Computed mean nearest-neighbour distance, formation energy and band gap for crystals of space group P-4m2

Calculated with PBEsol in Quantum ESPRESSO, the mean nearest-neighbour distance, formation energy and band gap of 9 crystals of space group P-4m2 are summarized in the following table. Unlike the other columns, the mean atomic mass is obtained from the formula rather than from the calculations.

| crystal | mean nearest-neighbour distance (Å) | mean atomic mass (u) | formation energy (eV/atom) | band gap (eV) |
|---|---|---|---|---|
| ZrHfS4 | 2.524 | 66.33 | -1.40 | 0.67 |
| Mn2Co3Au3 | 2.594 | 109.70 | 0.11 | 0.00 |
| Mn4Co2SiGe | 2.413 | 54.79 | -0.29 | 0.00 |
| Cu2PF | 2.161 | 44.27 | -0.43 | 0.00 |
| Ca6As2I3Br3 | 2.951 | 72.19 | -1.74 | 1.29 |
| Na2MgZnAs2 | 2.750 | 47.58 | -0.52 | 0.52 |
| NbV5Pt2 | 2.465 | 92.22 | -0.42 | 0.00 |
| AlGa2InP4 | 2.387 | 50.64 | -0.38 | 1.34 |
| Hf3GeO8 | 2.005 | 61.34 | -2.88 | 4.58 |

With few exceptions, the formation energy is lower where the band gap is larger. Exceptions do occur. AlGa2InP4 has a larger band gap than Na2MgZnAs2 (1.34 eV against 0.52 eV), yet its formation energy is higher (-0.38 eV/atom against -0.52 eV/atom).